Listed in this table are 10 crystals of space group Fm-3m that contain oxygen, together with their band gap and lattice parameter a. All values were calculated with revPBE using SIESTA.

```
crystal    band gap (eV)   a (Å)
Ba2ZrRuO6           0.00  8.3104
WMoO6               0.15  7.6759
HfSnPb2O6           2.42  8.3592
ZrHfPb2O6           2.34  8.3940
Ba2ZrTiO6           2.23  8.2985
TiSnPb2O6           2.29  8.1638
Ba2TiSnO6           2.27  8.2831
Sr2TiSnO6           2.73  8.1146
Ba2HfTiO6           2.32  8.2726
Ba2NbRuO6           0.00  8.2041
```

Within this set of crystals, the band gap shows no evident dependence on the lattice parameter a. Of the crystals in the table, ZrHfPb2O6 has the largest lattice parameter a, at 8.3940 Å, and WMoO6 the smallest, at 7.6759 Å. The mean lattice parameter a is 8.3419 Å for the 3 crystals that contain hafnium, as against 8.1501 Å for the rest of the table. These calculations leave open whether every crystal listed can be synthesised. Several of them exist only on paper.